**Computed minimum optical phonon frequency, bulk modulus and elastic constant C11 for crystals of space group P4mm**

Below are 14 crystals of space group P4mm with their minimum optical phonon frequency, bulk modulus and elastic constant C11. All values were calculated with EAM using LAMMPS.

```
crystal     min. optical phonon at Γ (cm⁻¹)  bulk modulus (GPa)  C11 (GPa)
TaW2Mo                               117.37               260.6     407.59
FeNi3Pt4                              90.34               214.5     283.54
Co2PdPt                               37.56               208.8     315.91
TiPdPt2                               75.07               188.2     275.14
Fe3Ni3Pt2                             92.10               183.8     217.90
FeCo2Ni4Pt                           116.12               182.0     231.01
Au5Pt3                                25.24               181.3     266.60
Co3Au5                                40.69               175.5     235.32
Au5Pd3                                34.96               175.3     231.31
Fe2Co3Ni3                            146.78               159.8     193.33
Ag3Au2Pd3                             70.10               143.1     173.62
Ag2Au3Pt                              38.58               140.0     213.28
Co2CuAg                               96.25               134.9     201.97
Mg3Ag13                               38.46                88.5     101.64
```

The elastic constant C11 ranges from 101.64 GPa for Mg3Ag13 up to 407.59 GPa for TaW2Mo. In most cases, the crystals with a higher elastic constant C11 also show a higher bulk modulus. Not every pair fits. The elastic constant C11 of Co3Au5 is higher than that of Fe3Ni3Pt2 (235.32 GPa against 217.90 GPa), and still the bulk modulus of Co3Au5 is lower (175.5 GPa against 183.8 GPa). The same happens with Ag2Au3Pt and Fe2Co3Ni3: Ag2Au3Pt has the higher elastic constant C11, 213.28 GPa versus 193.33 GPa, while its bulk modulus is lower, 140.0 GPa versus 159.8 GPa. The mean elastic constant C11 is 172.63 GPa across the 4 crystals that contain silver, compared with 265.76 GPa across the others.